### A table of computed band gap and minimum optical phonon frequency for crystals that contain chlorine

We report the band gap and minimum optical phonon frequency of 14 crystals that contain chlorine. All values were computed with PBEsol in CP2K 2026.2.

| crystal | band gap (eV) | min. optical phonon at Γ (cm⁻¹) |
|---|---|---|
| RbAgCl2 (P-3m1) | 2.2 | 51.21 |
| LiClO4 (P4_2/nmc) | 4.9 | −51.69 |
| RbNiCl3 (P6_3/mmc) | 1.0 | 42.16 |
| BaHgCl2F2 (R-3m) | 2.0 | −114.84 |
| BaCdCl2F2 (R-3m) | 3.0 | −138.11 |
| GeSnPCl (R3m) | 0.0 | 83.22 |
| SnPbPCl (R3m) | 0.0 | 69.63 |
| BaSnPCl (R3m) | 1.2 | 70.97 |
| KHCl2 (I4/mcm) | 5.4 | 58.64 |
| Sr3PCl3 (Pm-3m) | 1.4 | 56.53 |
| SrSnPCl (R3m) | 1.2 | 78.80 |
| Ca6SbPCl6 (P4/mmm) | 1.8 | 51.62 |
| PdSnCl6 (R-3) | 0.0 | 76.48 |
| RbClO4 (P4_2/nmc) | 5.0 | 40.61 |

- In most cases, the crystals with a larger band gap have a lower minimum optical phonon frequency.
- KHCl2 and BaHgCl2F2 form an exception. KHCl2 leads in band gap, with 5.4 eV against 2.0 eV. Its minimum optical phonon frequency is higher nonetheless, with 58.64 cm⁻¹ against −114.84 cm⁻¹.
- The 3 crystals that contain barium have a mean minimum optical phonon frequency of −60.66 cm⁻¹. The remaining crystals average 50.66 cm⁻¹.

PBEsol usually gives band gaps that are smaller than measured. We report imaginary phonon frequencies as negative numbers in the table. Any such entry marks the structure as unstable in its present form.